Results for crystals of space group P3m1: minimum direct gap, effective hole mass and effective electron mass

The following 10 crystals of space group P3m1 were calculated with PBE in CP2K, and the table gives their minimum direct gap, effective hole mass and effective electron mass. Geometry relaxation had been carried out with r2SCAN and was not repeated here. The mean atomic mass is not a calculated quantity. It follows directly from the chemical formula.

```
crystal,minimum direct gap (eV),hole mass (mₑ),electron mass (mₑ),mean atomic mass (u)
Zn2Cd4Se3S3,0.73,0.3,0.099,76
GaInBN3,1.00,0.4,0.172,40
YGaBN3,1.73,0.6,0.223,35
Zn4SiGeO8,1.95,1.3,0.290,35
Ge2SnTe2Se,0.56,0.2,0.290,100
Sc2InBN4,1.06,0.6,0.304,34
AlGaBN3,3.40,0.6,0.407,25
Si2GePbO8,1.34,2.4,0.626,39
HfSi2GeO8,4.07,1.7,0.631,36
ZrSi2GeO8,4.08,1.8,0.665,29
```

A larger effective hole mass mostly goes with a larger effective electron mass in this set. A counterexample is GaInBN3 against Ge2SnTe2Se: its effective hole mass is larger (0.4 mₑ against 0.2 mₑ), but its effective electron mass of 0.172 mₑ is smaller than the 0.290 mₑ of Ge2SnTe2Se. Of the crystals listed, Si2GePbO8 has the largest effective hole mass, at 2.4 mₑ, and Ge2SnTe2Se the smallest, at 0.2 mₑ. Splitting the table by whether the crystals contain silicon gives mean effective hole masses of 1.8 mₑ for those 4 crystals and 0.5 mₑ for the others.